**Calculated shear modulus, elastic constant C44, maximum zone-centre phonon frequency without LO shift and minimum optical phonon frequency of crystals that contain phosphorus**

Below, 11 crystals that contain phosphorus are listed together with their shear modulus, elastic constant C44, maximum zone-centre phonon frequency without LO shift and minimum optical phonon frequency. All values were obtained from calculations with SevenNet-0 in SevenNet.

```
crystal	structure	shear modulus (GPa)	C44 (GPa)	max. phonon at Γ, no LO shift (cm⁻¹)	min. optical phonon at Γ (cm⁻¹)
LaGdP2O8	I-4m2	39.88	45.7	1010	111.09
Sr2InPO6	Fm-3m	90.67	96.8	867	-67.71
InBPN	P3m1	29.97	22.9	780	113.81
LaCrPO	P4/nmm	35.23	40.9	414	81.92
Li3LaAsP	P3m1	32.11	31.3	381	93.04
Co2P	antifluorite	55.86	53.8	341	212.43
AlGa5As5P	P3m1	28.80	26.2	333	36.19
BaNbMnP2	I-4m2	27.35	27.9	332	68.45
In3Sb2P	I-4m2	12.59	15.2	261	40.91
In2SbP	P-4m2	12.74	14.0	260	53.55
Zn6As3P	R-3m	15.21	15.1	260	-57.17
```

The 3 crystals that contain oxygen have a mean maximum zone-centre phonon frequency without LO shift of 764 cm⁻¹, against 368 cm⁻¹ for the remaining ones. As a rule, crystals whose maximum zone-centre phonon frequency without LO shift is higher also have a higher shear modulus. The tendency is not followed by InBPN and Co2P. Although the maximum zone-centre phonon frequency without LO shift of InBPN is higher (780 cm⁻¹ against 341 cm⁻¹), its shear modulus is lower than that of Co2P (29.97 GPa against 55.86 GPa).

A negative entry in the table of phonon frequencies is to be read as an imaginary frequency. Such a frequency indicates that the structure, in this form, is not stable.